The density, lattice parameter a, maximum zone-centre phonon frequency without LO shift and minimum optical phonon frequency of crystals of space group P-4m2 that contain phosphorus

Here are 6 crystals of space group P-4m2 that contain phosphorus with their density, lattice parameter a, maximum zone-centre phonon frequency without LO shift and minimum optical phonon frequency. Every value comes from a SevenNet-l3i5 calculation run in SevenNet.

| crystal | density (g/cm³) | a (Å) | max. phonon at Γ, no LO shift (cm⁻¹) | min. optical phonon at Γ (cm⁻¹) |
|---|---|---|---|---|
| Zr4Ni3P8 | 5.7 | 3.5922 | 361.29 | -80.7 |
| GaAlP2 | 3.2 | 3.8925 | 392.66 | 123.0 |
| TiAlP2 | 2.6 | 3.9097 | 376.84 | 115.4 |
| Ga4AsP3 | 4.3 | 3.9293 | 332.66 | 74.7 |
| In4AsP3 | 4.8 | 4.2451 | 328.67 | 57.8 |
| In2SbP | 5.1 | 4.4360 | 303.44 | 56.0 |

Of all the crystals here, Zr4Ni3P8 has the highest density (5.7 g/cm³) and TiAlP2 the lowest (2.6 g/cm³). The density generally moves against the minimum optical phonon frequency. Crystals with a higher minimum optical phonon frequency mostly show a lower density, even if not all of them do. Not every crystal fits. GaAlP2 has a minimum optical phonon frequency of 123.0 cm⁻¹ and TiAlP2 one of 115.4 cm⁻¹, so the minimum optical phonon frequency of GaAlP2 is higher. Yet the density of GaAlP2 is higher: 3.2 g/cm³ against 2.6 g/cm³.

Phonon frequencies below zero in the table are really imaginary ones, listed as negative numbers for convenience. Wherever they appear, the structure as given is not stable.